### Crystals of three elements: density and volume per atom

Calculations with PBEsol in the unnamed plane-wave code gave the density and volume per atom of 12 crystals of three elements. The table shows the results. The mean atomic mass is set by the formula of each crystal. The calculations do not affect it.

| crystal | density (g/cm³) | mean atomic mass (u) | volume per atom (Å³) |
|---|---|---|---|
| Ag3Au2Pt (C2) | 15.40 | 152 | 16.396 |
| Ga3In5Ir4 (P-43m) | 10.98 | 129 | 19.568 |
| Ge9Sn4Pb3 (P3m1) | 6.30 | 109 | 28.846 |
| Ba6Pt5O15 (R32) | 8.52 | 78 | 15.282 |
| Ti6InSn (P-6m2) | 6.21 | 65 | 17.400 |
| YTaO4 (Imm2) | 4.26 | 56 | 21.703 |
| Mn3GaN (Pm-3m) | 8.00 | 50 | 10.314 |
| ScTaO4 (I-4m2) | 6.15 | 48 | 13.053 |
| ScTaO4 (Cmmm) | 6.81 | 48 | 11.781 |
| CaZn2P2 (P-3m1) | 4.18 | 47 | 18.492 |
| Si5Ge5C2 (P3m1) | 4.09 | 44 | 17.833 |
| ZrMnF6 (Fm-3m) | 3.12 | 33 | 17.297 |

The lowest density belongs to ZrMnF6 (3.12 g/cm³). The highest belongs to Ag3Au2Pt (15.40 g/cm³). The mean atomic mass tends to follow the density. When the density is higher, the mean atomic mass is mostly higher. An exception is ScTaO4 (Cmmm). Its density of 6.81 g/cm³ is higher than the 4.26 g/cm³ of YTaO4. Its mean atomic mass of 48 u is lower than the 56 u of YTaO4. The volume per atom of YTaO4 is 21.703 Å³, against 11.781 Å³ for ScTaO4 (Cmmm). This explains why YTaO4 is the less dense of the two, even with its heavier atoms.